Computed minimum optical phonon frequency, density and maximum zone-centre phonon frequency without LO shift for crystals of space group Pm

Calculated values, PET-OMAD-S in UPET: minimum optical phonon frequency, density and maximum zone-centre phonon frequency without LO shift for 11 crystals of space group Pm, one row per crystal. Mean atomic masses follow from the formulas alone.

```
crystal      min. optical phonon at Γ (cm⁻¹)  density (g/cm³)  mean atomic mass (u)  max. phonon at Γ, no LO shift (cm⁻¹)
GeSn2Pb                                   12            6.477                129.31                                210.80
NbWMo2                                   142           12.234                117.16                                257.72
AlIn3Sb2As2                               41            5.314                 95.60                                325.51
Mg3CdTe2Se2                               29            4.139                 74.81                                293.40
ScNbVMo                                  125            7.214                 71.19                                266.54
Mg2Zn2TeSe3                               44            4.391                 67.99                                299.40
In4B2AsP5                                 44            4.848                 59.22                                653.31
Ta3VO10                                 −571            6.715                 53.84                                932.23
HfSi4PbN8                                −93            5.892                 43.58                               1013.55
V3In3N8                                   34            4.988                 43.52                                941.09
TaNbV2O10                                 11            4.933                 38.27                                985.99
```

The maximum zone-centre phonon frequency without LO shift runs from 210.80 cm⁻¹ for GeSn2Pb up to 1013.55 cm⁻¹ for HfSi4PbN8. I see a tendency for the mean atomic mass to be lower where the maximum zone-centre phonon frequency without LO shift is higher. Compare AlIn3Sb2As2 and ScNbVMo. The maximum zone-centre phonon frequency without LO shift of AlIn3Sb2As2 is higher (325.51 cm⁻¹ against 266.54 cm⁻¹), and still its mean atomic mass is higher (95.60 u against 71.19 u). Mean maximum zone-centre phonon frequency without LO shift: 781.46 cm⁻¹ over the 4 crystals that contain vanadium, 436.24 cm⁻¹ over all others.

A note on the phonon frequencies: I list imaginary frequencies as negative numbers. Where one appears, the structure is not stable in this form.